Crystals of four elements: maximum zone-centre phonon frequency without LO shift, density and mean nearest-neighbour distance

Here you will find 19 crystals of four elements, each with its maximum zone-centre phonon frequency without LO shift, density and mean nearest-neighbour distance as calculated in SevenNet at the SevenNet-0 level.

```
crystal             max. phonon at Γ, no LO shift (cm⁻¹)  density (g/cm³)  mean nearest-neighbour distance (Å)
Ga4NiCu4Pt (P4mm)                                 241.76             9.58                                2.535
NbRuPb2O6 (P4/mmm)                                618.31             8.73                                2.158
TaMo3CN3 (P3m1)                                   721.73             8.73                                1.968
ZrRuPb2O6 (Fm-3m)                                 752.60             8.53                                2.179
MnFe2CoNi4 (Pmmm)                                 274.23             8.45                                2.466
ZnCrInFe (P4mm)                                   189.32             8.05                                2.541
Zr2TiPb3O9 (Amm2)                                 744.10             7.63                                2.078
Mn6GaCdC2 (P4/mmm)                                605.62             7.51                                2.092
KLaSn2O6 (I-42m)                                  706.45             6.18                                2.193
Na2TaNbO6 (R-3)                                   898.81             5.61                                2.086
Sr2TiNbO6 (I4/m)                                  670.14             5.30                                2.135
AlGa2InSb4 (Cm)                                   285.26             5.03                                2.721
K3Nb2SbO9 (P4/mmm)                                773.40             4.74                                2.190
Mg2PbTe2Se (Cm)                                   257.77             4.66                                2.745
Sr2TiN2F2 (I4/mmm)                                438.25             4.56                                2.252
KYZn6P5 (I4mm)                                    307.31             4.32                                2.558
Mg3CdGe4O8 (Pm)                                   665.34             4.12                                1.935
K2CuPbCl6 (Fm-3m)                                 242.38             3.20                                2.740
Ca2MgPN (P4/mmm)                                  449.86             2.62                                2.420
```

In general, where the mean nearest-neighbour distance is larger, the maximum zone-centre phonon frequency without LO shift is lower, with some exceptions. K3Nb2SbO9 does not fit this tendency. Its mean nearest-neighbour distance is larger than that of Mg3CdGe4O8 (2.190 Å against 1.935 Å), yet its maximum zone-centre phonon frequency without LO shift is higher (773.40 cm⁻¹ against 665.34 cm⁻¹). Na2TaNbO6 has the highest maximum zone-centre phonon frequency without LO shift in the table, at 898.81 cm⁻¹, and ZnCrInFe the lowest, at 189.32 cm⁻¹. Take Mn6GaCdC2 and Na2TaNbO6: their mean nearest-neighbour distance hardly differs (2.092 Å versus 2.086 Å), yet their maximum zone-centre phonon frequency without LO shift is 605.62 cm⁻¹ and 898.81 cm⁻¹. Averaged over the 8 crystals that contain oxygen, the maximum zone-centre phonon frequency without LO shift is 728.64 cm⁻¹. For the rest it is 364.86 cm⁻¹.